## Table of mean nearest-neighbour distance and band gap for crystals with the half-Heusler structure that contain tin

For 15 crystals with the half-Heusler structure that contain tin, the mean nearest-neighbour distance and band gap were calculated with r2SCAN, using GPAW, and are summarised in the table. Mean atomic masses were determined from the formulae and are not outputs of the calculations.

| crystal | mean nearest-neighbour distance (Å) | mean atomic mass (u) | band gap (eV) |
|---|---|---|---|
| TiNiSn | 2.556 | 75.09 | 0.5 |
| TiPtSn | 2.680 | 120.55 | 1.0 |
| ScCuSn | 2.685 | 75.74 | 0.0 |
| LiAlSn | 2.778 | 50.88 | 0.4 |
| ZrPdSn | 2.753 | 105.45 | 0.6 |
| InAgSn | 2.939 | 113.80 | 0.0 |
| HfPdSn | 2.739 | 134.54 | 0.5 |
| ZrNiSn | 2.647 | 89.54 | 0.6 |
| ScAgSn | 2.806 | 90.51 | 0.0 |
| NbCoSn | 2.568 | 90.18 | 1.2 |
| LiMgSn | 2.768 | 49.98 | 0.0 |
| ScAuSn | 2.801 | 120.21 | 0.2 |
| TiPdSn | 2.673 | 91.00 | 0.6 |
| MgAuSn | 2.790 | 113.33 | 0.0 |
| HfNiSn | 2.632 | 118.63 | 0.5 |

A larger mean nearest-neighbour distance mostly goes with a smaller band gap. The tendency does not hold for TiPtSn compared with TiNiSn. With mean nearest-neighbour distance values of 2.680 Å and 2.556 Å, their band gaps are 1.0 eV and 0.5 eV, so the band gap of TiPtSn is larger. Nearly equal values of the mean nearest-neighbour distance are found for TiPtSn and ScCuSn (2.680 Å, 2.685 Å), but the band gap is clearly different (1.0 eV against 0.0 eV).